# Table of volumes per atom for crystals that contain oxygen

For 15 crystals that contain oxygen, the table gives the volumes per atom as calculated with revPBE in VASP 6.6.1. Unlike the other columns, the mean atomic mass is taken from the formula.

```
crystal,structure,mean atomic mass (u),volume per atom (Å³)
Al2O3,R-3c,20,8.87
MgO2,Pa-3,19,9.99
RhO2,fluorite,45,10.03
CuO,C2/c,40,11.48
CuO,P4_2/mmc,40,11.55
ZrO2,P2_1/c,41,12.21
ZnO,wurtzite,41,12.73
BaTiO3,P4mm,47,14.00
SiO2,P6_422,20,14.18
PbO2,rutile,80,15.19
TiO,P4/mmm,32,17.22
CdO,wurtzite,64,17.56
SrO,rock salt,52,18.08
Ag2O,Pn-3m,77,19.25
HfIn4SiO6,P1,63,21.15
```

The largest volume per atom belongs to HfIn4SiO6 at 21.15 Å³, the smallest volume per atom to Al2O3 at 8.87 Å³. On the whole, the volume per atom is larger where the mean atomic mass is higher. RhO2 goes against this: its mean atomic mass is higher than that of SiO2 (45 u against 20 u), yet its volume per atom is smaller (10.03 Å³ against 14.18 Å³).